Crystals that contain nitrogen: band gap and density

Here we compare 10 crystals that contain nitrogen by their band gap and density. All values come from calculations with vdW-DF3-opt1 in Quantum ESPRESSO.

```
crystal           band gap (eV)  density (g/cm³)
BN (P6_3/mmc)              4.16            2.332
Mg2PN3 (Cmc2_1)            3.68            3.095
H5C5N3O (P-1)              2.05            1.623
GaN (P4_2/mnm)             1.79            5.794
MgScNO (P4/mmm)            0.83            3.926
BaPbNCl (Pmm2)             0.00            6.168
AlGa3Bi3N (Pmm2)           0.00            7.241
InN (wurtzite)             0.00            6.878
HfN (rock salt)            0.00           13.994
ZrCuN2 (P3m1)              0.00            6.434
```

The lowest density belongs to H5C5N3O (1.623 g/cm³), the highest density to HfN (13.994 g/cm³). Crystals with a higher density mostly have a smaller band gap. The tendency does not hold for BN and H5C5N3O. Although BN has a higher density (2.332 g/cm³ against 1.623 g/cm³), its band gap is larger than that of H5C5N3O (4.16 eV against 2.05 eV).